# Net spin moment per atom and volume per atom of crystals of space group R-3

We calculate the net spin moment per atom and volume per atom of 13 crystals of space group R-3 with PBE+U, running VASP, and collect the results in this table. Unlike the other columns, the mean atomic mass follows from the formula rather than from the calculations.

| crystal | net moment per atom (μB) | volume per atom (Å³) | mean atomic mass (u) |
|---|---|---|---|
| SrEu2Au2 | 2.93 | 32.8 | 157.1 |
| NaMn8O13 | 1.41 | 11.4 | 30.5 |
| LiMn8O13 | 1.41 | 11.4 | 29.7 |
| MgMnO3 | 0.60 | 10.1 | 25.4 |
| Sr2GdIrO6 | 0.50 | 14.4 | 62.1 |
| BaCo2As2O8 | 0.46 | 13.7 | 41.0 |
| Y4Cr3O12 | 0.32 | 11.2 | 37.0 |
| CrCuC2O6 | 0.30 | 9.9 | 23.6 |
| MnNiO3 | 0.20 | 9.8 | 32.3 |
| CaCrB2O6 | 0.20 | 10.5 | 21.0 |
| CaLa2VO6 | 0.10 | 13.7 | 46.5 |
| SrV2As2O8 | 0.00 | 13.3 | 35.9 |
| MnPtO3 | 0.00 | 11.9 | 59.6 |

Knowing the net spin moment per atom of a crystal here tells little about its volume per atom.